## Results for crystals of space group P3m1 that contain ruthenium: volume per atom and formation energy

Calculations with MACE-MPA-0, run in MACE, provide the volume per atom and formation energy of the 6 crystals of space group P3m1 that contain ruthenium below. The formula of each crystal fixes its mean atomic mass, so this column is not a calculated result. The calculations leave open whether all of these crystals can be made, and some of them exist only on paper.

\begin{tabular}{lrrr}
\hline
crystal & volume per atom (Å³) & formation energy (eV/atom) & mean atomic mass (u) \\
\hline
RhRu & 13.941 & 0.015 & 102 \\
IrRu & 14.117 & -0.023 & 147 \\
Ni5Ru2Si2Ge2 & 12.892 & -0.275 & 63 \\
Pt5Ru2Si2Ge2 & 15.726 & -0.311 & 125 \\
Pd5Ru2Si2Ge2 & 15.463 & -0.338 & 85 \\
Sr3ZrRuSnO9 & 13.757 & -2.527 & 48 \\
\hline
\end{tabular}

No crystal here exceeds Pt5Ru2Si2Ge2 in volume per atom (15.726 Å³), and none falls below Ni5Ru2Si2Ge2 (12.892 Å³). In most pairs of crystals, the one with the higher mean atomic mass also has the larger volume per atom. RhRu runs against this trend. Its mean atomic mass is higher than that of Pd5Ru2Si2Ge2 (102 u against 85 u), yet its volume per atom is smaller (13.941 Å³ against 15.463 Å³). In the series Ni5Ru2Si2Ge2 12.892 Å³, Pd5Ru2Si2Ge2 15.463 Å³, Pt5Ru2Si2Ge2 15.726 Å³, one element moves down its group of the periodic table, and the volume per atom rises at each step.